## Computed band gaps for a set of crystals that contain nitrogen

The band gaps shown for these 10 crystals that contain nitrogen are calculated values, obtained with TASK in VASP 6.6.1. The atomic positions and cell shapes were taken from r2SCAN relaxations done beforehand. The mean atomic mass is not a calculated result. It follows directly from the chemical formula.

\begin{tabular}{lrrr}
\hline
crystal & structure & band gap (eV) & mean atomic mass (u) \\
\hline
CdWN2 & P6\_3/mmc & 0.00 & 81.07 \\
LaN & P6\_3/mmc & 1.22 & 76.46 \\
TaNb4CN4 & P3m1 & 0.00 & 62.06 \\
TaZn2N3 & C2/m & 1.72 & 58.96 \\
HfNbAlN3 & P3m1 & 0.00 & 56.73 \\
Ca2TaN3 & C2/m & 1.81 & 50.52 \\
ScGaN2 & C2/m & 2.07 & 35.67 \\
CuCSN & P6\_3mc & 2.54 & 30.41 \\
MgScNO & P4/mmm & 1.73 & 24.82 \\
Al4PN3 & Pm & 1.85 & 22.62 \\
\hline
\end{tabular}

A higher mean atomic mass generally goes with a smaller band gap here, although individual crystals may not follow it. The rule does not hold for every pair. LaN has a higher mean atomic mass than HfNbAlN3 (76.46 u against 56.73 u), yet a larger band gap (1.22 eV against 0.00 eV).